We calculated the maximum zone-centre phonon frequency without LO shift and density of 9 crystals that contain arsenic with PBE, using GPAW, and collected the results in the table below.

```
crystal     structure  max. phonon at Γ, no LO shift (cm⁻¹)  density (g/cm³)
Li3LaAsP         P3m1                                   421              3.9
Al2InAs2N       I-4m2                                   429              4.7
AlGa2Sb2As       P3m1                                   343              4.8
Ga5SbAs4           Cm                                   253              5.1
Ga2InAs3         Imm2                                   251              5.2
GaInAs2          P3m1                                   238              5.2
AlTlAsP           R3m                                   355              5.4
Sb3As            R-3m                                   176              6.2
HgAs2O6         P-31m                                   687              6.8
```

There is no obvious link between the density and the maximum zone-centre phonon frequency without LO shift here. The mean maximum zone-centre phonon frequency without LO shift is 271 cm⁻¹ among the 4 crystals that contain gallium and 414 cm⁻¹ among the others. By maximum zone-centre phonon frequency without LO shift, HgAs2O6 comes out on top with 687 cm⁻¹ and Sb3As at the bottom with 176 cm⁻¹.